Below are the density, elastic constant C44 and longitudinal speed of sound of 9 crystals that contain platinum, each obtained from an EAM calculation in LAMMPS 22 Jul 2025.

| crystal | structure | density (g/cm³) | C44 (GPa) | longitudinal speed of sound (km/s) |
|---|---|---|---|---|
| Al3CuPt | P3m1 | 7.14 | 21.8 | 3.816 |
| Fe7Pd6Pt | P4/mmm | 10.94 | 86.0 | 4.815 |
| Fe12PdPt3 | I4/mmm | 11.68 | 83.8 | 4.193 |
| PtMo3 | Pm-3n | 12.50 | 89.6 | 5.667 |
| CoNi2Pt | R-3m | 12.98 | 54.9 | 4.492 |
| FeNiPt | P3m1 | 14.13 | 44.5 | 4.066 |
| CoNiPt | I4mm | 14.40 | 92.6 | 4.313 |
| FeNiPt2 | P3m1 | 16.22 | 54.5 | 4.077 |
| CuPt7 | Fm-3m | 20.49 | 95.4 | 4.298 |

In most cases, the elastic constant C44 is higher where the longitudinal speed of sound is higher. Fe7Pd6Pt runs against this: its longitudinal speed of sound is higher than that of CuPt7 (4.815 km/s against 4.298 km/s), yet its elastic constant C44 is lower (86.0 GPa against 95.4 GPa). Of all entries, PtMo3 shows the highest longitudinal speed of sound (5.667 km/s) and Al3CuPt the lowest longitudinal speed of sound (3.816 km/s).